### Calculated band gap and density for crystals that contain gallium

For 19 crystals that contain gallium, the band gap and density were calculated with PBE+D3(BJ) in VASP and collected in the table below.

| crystal | structure | band gap (eV) | density (g/cm³) |
|---|---|---|---|
| GaCuCl4 | C2/m | 0.731 | 3.607 |
| ZnGa2S4 | I-42m | 2.034 | 3.884 |
| Ga3Se3N | P-62m | 1.232 | 3.903 |
| Al3GaTe2SeS | P3m1 | 0.692 | 4.056 |
| Al3GaTeSe3 | Cm | 1.025 | 4.119 |
| Ga2In2TeS3 | Cm | 0.705 | 4.603 |
| NbGaO4 | P2/m | 2.441 | 5.016 |
| GaCuBr4 | C2/m | 0.368 | 5.045 |
| GaAgSeS | P-6m2 | 0.000 | 5.073 |
| Ga3In5Se6S2 | P3m1 | 0.523 | 5.120 |
| Ga3InSe4 | Cm | 0.558 | 5.173 |
| Al2Ga2BiAs3 | Pm | 0.000 | 5.207 |
| La3ScGa2Te9 | P31m | 0.693 | 5.419 |
| GaCuO2 | P3m1 | 0.000 | 5.837 |
| AlGa3In2N6 | P31m | 1.222 | 6.029 |
| GaTlGe2Te2 | R3m | 0.000 | 6.324 |
| GaGeSnSb3Te8 | Pm | 0.000 | 6.753 |
| GaAuTeSe | P-6m2 | 0.000 | 7.024 |
| GaHgO2 | P4mm | 0.000 | 8.440 |

For Ga3Se3N the band gap came to 1.232 eV and for AlGa3In2N6 to 1.222 eV, almost the same, yet the density was 3.903 g/cm³ for Ga3Se3N and 6.029 g/cm³ for AlGa3In2N6. The table showed a tendency for crystals of larger band gap to have a lower density. An exception was AlGa3In2N6: its band gap of 1.222 eV was larger than the 0.368 eV of GaCuBr4, yet its density, 6.029 g/cm³, was higher than that of GaCuBr4, 5.045 g/cm³.